Calculations with PBEsol in the unnamed plane-wave code were carried out for 10 crystals that contain antimony. The resulting volume per atom and density are summarized in the table. Unlike the other quantities, the mean atomic mass was not calculated but derived from the formula.

| crystal | structure | mean atomic mass (u) | volume per atom (Å³) | density (g/cm³) |
|---|---|---|---|---|
| Ba10Al10InSb | Pmm2 | 85.44 | 31.0 | 4.6 |
| Al2Ga2InSb4As | C2 | 87.02 | 28.6 | 5.1 |
| Ge3Sb4 | P31c | 100.70 | 30.3 | 5.5 |
| Ga5Sb4As | Cm | 91.06 | 27.4 | 5.5 |
| In2SbCl | Pmn2_1 | 96.71 | 28.7 | 5.6 |
| Ge2BiSb3Se8 | Cm | 96.52 | 26.8 | 6.0 |
| GaIn5SbN5 | P3m1 | 69.63 | 17.1 | 6.8 |
| NiSbO3 | P4mm | 45.69 | 11.0 | 6.9 |
| NiSbS | P2_13 | 70.84 | 16.7 | 7.0 |
| Y2Bi3SbBr2O8 | I4mm | 75.89 | 16.7 | 7.5 |

An inverse relation between volume per atom and density is seen: the crystals with a larger volume per atom mostly show a lower density. An exception to this tendency is provided by Ge3Sb4 and Al2Ga2InSb4As: Ge3Sb4 has the larger volume per atom of the two (30.3 Å³ against 28.6 Å³), yet its density (5.5 g/cm³) is higher than that of Al2Ga2InSb4As (5.1 g/cm³). The greater density of Ge3Sb4 cannot be attributed to closer packing, since its volume per atom is larger than that of Al2Ga2InSb4As. It arises instead from heavier atoms, with a mean mass of 100.70 u against 87.02 u. Values of the density range from 4.6 g/cm³ for Ba10Al10InSb to 7.5 g/cm³ for Y2Bi3SbBr2O8. The 4 crystals that contain indium have a mean density of 5.5 g/cm³, compared with 6.4 g/cm³ for the remaining crystals.